### Calculated band gaps for crystals that contain tellurium

Values of band gaps for 10 crystals that contain tellurium. They were calculated in GPAW 26.7.0 with RPBE. Structures were relaxed with r2SCAN before these calculations. The column for mean atomic mass is not computed. It is taken from the chemical formula.

| crystal | structure | mean atomic mass (u) | band gap (eV) |
|---|---|---|---|
| Cd5HgTe3S3 | P3m1 | 103.5 | 0.00 |
| Rb2Te | antifluorite | 99.5 | 2.00 |
| Hg2TeSe | R3m | 151.9 | 0.00 |
| MgGe2TeO6 | Fm-3m | 39.3 | 2.14 |
| SiGeSnTe6 | Cc | 109.4 | 0.40 |
| K2Te | antifluorite | 68.6 | 2.22 |
| Pt2Te3Se | Pm | 142.0 | 0.00 |
| Cd2Pb2TeSe2S | Pm | 119.6 | 0.41 |
| Ba2GeTe2Se2 | P2_1/m | 108.6 | 0.99 |
| Li2Te | antifluorite | 47.2 | 3.35 |

There is a tendency here. Crystals with a higher mean atomic mass usually have a smaller band gap. Compare Cd2Pb2TeSe2S with Cd5HgTe3S3. Cd2Pb2TeSe2S has the higher mean atomic mass (119.6 u against 103.5 u), but its band gap is larger (0.41 eV against 0.00 eV). Mean band gap: 0.35 eV for the 4 crystals that contain selenium, 1.69 eV for the rest.